**Notes on crystals that contain cobalt: density of states near the Fermi level and degree of spin polarisation near the Fermi level**

Calculations with PBEsol in GPAW give the density of states near the Fermi level and degree of spin polarisation near the Fermi level of 15 crystals that contain cobalt. The table collects the results.

| crystal | structure | DOS within 0.2 eV of the Fermi level (states/eV per atom) | degree of spin polarisation (%) |
|---|---|---|---|
| FeCoBi2O6 | C2/m | 0.58 | 71 |
| FeCoNi2 | Pmma | 0.72 | 51 |
| BaCo2AsP | I4mm | 0.87 | 22 |
| Al5Co2NiCu2 | P4mm | 0.37 | 13 |
| CoNi2Cu | Pmm2 | 1.13 | 69 |
| NbCoCu | Imma | 1.27 | 6 |
| LiTlCo2 | P6_3/mmc | 1.06 | 60 |
| Co4Cu | Cm | 0.98 | 65 |
| FeCoPt2 | Pmmm | 1.00 | 59 |
| Co3Ni | Cu3Au type | 1.08 | 71 |
| CoPbSeO | Cmcm | 0.57 | 53 |
| FeCo7 | P-6m2 | 0.95 | 55 |
| Co2NiIr | P2_1/m | 1.27 | 21 |
| CoNiPdPt | Pm | 1.24 | 64 |
| CoCu2Sn | P4mm | 0.61 | 15 |

In this table, the density of states near the Fermi level and the degree of spin polarisation near the Fermi level show no clear relation.